Linear thermal expansion coefficient at 300 K and elastic constant C12 across crystals with the Heusler structure that contain silver

Using UPET with PET-OMAD-S, the linear thermal expansion coefficient at 300 K and elastic constant C12 were calculated for 15 crystals with the Heusler structure that contain silver, and the results are collected below.

| crystal | linear thermal expansion at 300 K (×10⁻⁶/K) | C12 (GPa) |
|---|---|---|
| Li2AgAu | 29.2 | 57.29 |
| LiAg2Ge | 25.7 | 73.49 |
| MgZnAg2 | 23.3 | 81.58 |
| LiAg2Si | 22.7 | 80.73 |
| MgCdAg2 | 22.6 | 77.51 |
| MgAlAg2 | 22.0 | 79.66 |
| LiAlAg2 | 20.8 | 70.49 |
| YAlAg2 | 19.2 | 78.11 |
| MgScAg2 | 18.6 | 65.97 |
| YInAg2 | 18.1 | 74.11 |
| ScInAg2 | 17.6 | 85.63 |
| TiInAg2 | 16.8 | 107.13 |
| HfInAg2 | 15.3 | 109.27 |
| ZrCdAg2 | 15.0 | 100.36 |
| Ni2AgSn | 14.8 | 146.17 |

In general, the elastic constant C12 is lower where the linear thermal expansion coefficient at 300 K is larger, although the trend is not strict. The tendency does not hold for MgZnAg2 compared with MgScAg2. Although the linear thermal expansion coefficient at 300 K of MgZnAg2 is larger, 23.3 ×10⁻⁶/K as opposed to 18.6 ×10⁻⁶/K, its elastic constant C12 of 81.58 GPa is higher than the 65.97 GPa of MgScAg2. LiAg2Si and YInAg2 also do not follow the trend. The linear thermal expansion coefficient at 300 K is larger for LiAg2Si (22.7 ×10⁻⁶/K) than for YInAg2 (18.1 ×10⁻⁶/K), while the elastic constant C12 of LiAg2Si (80.73 GPa) is higher than that of YInAg2 (74.11 GPa). The largest linear thermal expansion coefficient at 300 K in the table belongs to Li2AgAu (29.2 ×10⁻⁶/K). The smallest belongs to Ni2AgSn (14.8 ×10⁻⁶/K).